For this table we took 6 crystals of space group Cccm and ran PBEsol calculations in VASP to get their densities. Mean atomic mass was taken straight from the formula rather than from the calculations.

| crystal | mean atomic mass (u) | density (g/cm³) |
|---|---|---|
| In3Ni2Au | 110 | 9.82 |
| YSc2AlN4 | 33 | 4.75 |
| Sc2GeTe4 | 96 | 5.69 |
| Al4NiAu | 61 | 6.57 |
| SnBi2Se4 | 122 | 7.10 |
| Hf4CN2 | 108 | 13.49 |

When we lined up mean atomic mass against density, the crystals with a higher mean atomic mass mostly had a higher density too, though not in every case. One exception was SnBi2Se4 against Hf4CN2. SnBi2Se4 had the higher mean atomic mass (122 u against 108 u), yet its density was lower, 7.10 g/cm³ against 13.49 g/cm³.

Although SnBi2Se4 had the heavier atoms, it was the less dense of the two. Its volume per atom was 28.50 Å³, while that of Hf4CN2 was 13.26 Å³, and that accounted for the difference. Of all the crystals, Hf4CN2 had the highest density, 13.49 g/cm³, and YSc2AlN4 had the lowest density, 4.75 g/cm³. In3Ni2Au and Hf4CN2 had nearly the same mean atomic mass, 110 u and 108 u, but clearly different densities, 9.82 g/cm³ and 13.49 g/cm³.